## Crystals that contain hafnium: volumes per atom

We use UPET 0.3.1 with PET-OMat-S to calculate the volumes per atom of 7 crystals that contain hafnium. The table shows the results. We do not calculate the mean atomic mass. We take it from the formula of each crystal.

```
crystal            volume per atom (Å³)  mean atomic mass (u)
Zr2HfMoB8 (Pmmm)                  9.786                 45.28
HfSnO4 (P-4m2)                   11.655                 60.20
ZrHf3N4 (Pm-3m)                  11.767                 85.34
Hf3VCo4 (Im-3m)                  14.946                102.77
HfC (P6_3mc)                     15.859                 95.25
Hf4AlInC2 (P-6m2)                17.249                109.97
ScHfAg2 (P4/mmm)                 20.059                109.80
```

The largest volume per atom we find is that of ScHfAg2, 20.059 Å³, and the smallest volume per atom is that of Zr2HfMoB8, 9.786 Å³. As a rule, the table shows a higher mean atomic mass for crystals whose volume per atom is larger. HfC does not follow this trend. Its volume per atom is larger than that of Hf3VCo4 (15.859 Å³ against 14.946 Å³), but its mean atomic mass is lower (95.25 u against 102.77 u).